Calculated surface energy and ionisation energy in films with (100) faces

The table lists surface energy and ionisation energy for 13 films with (100) faces. All values were calculated with PBEsol in VASP 6.6.1.

```
crystal           crystal structure    film  surface energy (J/m²)  ionisation energy (eV)
CsPbBr3(100)                 I4/mcm   4.1 Å                   0.21                   5.827
CsSrBr3(100)                   Pnma   4.2 Å                   0.23                   6.141
MgZn2Hg2Te5(100)              I-4m2   6.7 Å                   0.28                   4.931
Te5Se(100)                       C2   5.9 Å                   0.35                   5.323
CuBiSeO(100)                 P4/nmm   3.9 Å                   0.48                   3.874
PdF4(100)                    I4_1md   6.6 Å                   0.61                   8.886
CaSb2(100)                     Cmcm   4.6 Å                   0.66                   3.872
Ga3As2P(100)                 Pmn2_1   7.9 Å                   0.73                   5.093
Al2Ga2InP5(100)                Imm2   5.9 Å                   0.93                   5.228
Sr2TiO4(100)                 I4/mmm   5.8 Å                   1.14                   3.894
YSc2In3N6(100)                 C2/m   7.0 Å                   1.19                   4.331
SiGeN2O(100)                   P2_1  19.2 Å                   1.77                   6.825
ZnSiN2(100)                  Pna2_1  13.1 Å                   2.09                   5.614
```

Across this table, knowing the surface energy of a crystal says little about its ionisation energy. At 8.886 eV, PdF4(100) has the highest ionisation energy in the table. At the other end stands CaSb2(100), with 3.872 eV.